Here are 11 crystals of space group P2/c with their volume per atom, density and formation energy, calculated with MACE-MPA-0+D3(BJ) using MACE. The average atomic mass column needs no calculation beyond the formula itself.

| crystal | mean atomic mass (u) | volume per atom (Å³) | density (g/cm³) | formation energy (eV/atom) |
|---|---|---|---|---|
| Cu2SO4 | 31.9 | 13.2 | 4.0 | −0.9120 |
| Hg2SO4 | 71.0 | 17.3 | 6.8 | −1.1519 |
| Zn2SO4 | 32.4 | 14.4 | 3.7 | −1.3100 |
| K3SbO4 | 37.9 | 16.3 | 3.8 | −1.7998 |
| Na3SbO4 | 31.8 | 12.2 | 4.3 | −1.9108 |
| HfCl4 | 64.1 | 27.8 | 3.8 | −2.0700 |
| YSbO4 | 45.8 | 12.8 | 5.9 | −2.6352 |
| TaAlO4 | 45.3 | 10.2 | 7.4 | −3.1405 |
| HfTiO4 | 48.4 | 12.8 | 6.3 | −3.4788 |
| YTaO4 | 55.6 | 12.4 | 7.4 | −3.4847 |
| LuTaO4 | 70.0 | 11.8 | 9.9 | −3.5239 |

Of all the crystals here, Cu2SO4 has the highest formation energy (−0.9120 eV/atom) and LuTaO4 the lowest (−3.5239 eV/atom). Broadly speaking, a crystal with a higher formation energy has a lower density, but the pattern is not strict.

Hg2SO4 doesn't follow this. Its formation energy is higher than that of HfCl4 (−1.1519 eV/atom against −2.0700 eV/atom), yet its density, 6.8 g/cm³, is higher than the 3.8 g/cm³ of HfCl4. Likewise, Cu2SO4 has a higher formation energy than Zn2SO4, −0.9120 eV/atom against −1.3100 eV/atom, but a higher density, 4.0 g/cm³ against 3.7 g/cm³. Take HfTiO4 and LuTaO4. Their formation energy is almost equal (−3.4788 eV/atom against −3.5239 eV/atom), while their density differs clearly (6.3 g/cm³ against 9.9 g/cm³). Taking the 3 crystals that contain sulfur, the mean formation energy is −1.1246 eV/atom, against −2.7555 eV/atom for the rest.